The table lists effective hole mass and lattice parameter a for 9 crystals with the rock-salt structure, calculated with revTPSS in VASP.

| crystal | hole mass (mₑ) | a (Å) |
|---|---|---|
| BaS | 0.600 | 6.4226 |
| RbBr | 1.621 | 7.0063 |
| NaCl | 1.330 | 5.6575 |
| SrS | 0.533 | 6.0473 |
| BaO | 1.045 | 5.5830 |
| NaH | 1.529 | 4.7862 |
| NaBr | 1.038 | 5.9918 |
| NaI | 0.804 | 6.4847 |
| MgS | 0.501 | 5.2112 |

The largest lattice parameter a belongs to RbBr (7.0063 Å), the smallest to NaH (4.7862 Å). In this set, effective hole masses do not follow lattice parameters a in any clear way. Replacing one element by the next one down its group raises the lattice parameter a each time: NaCl 5.6575 Å, NaBr 5.9918 Å, NaI 6.4847 Å.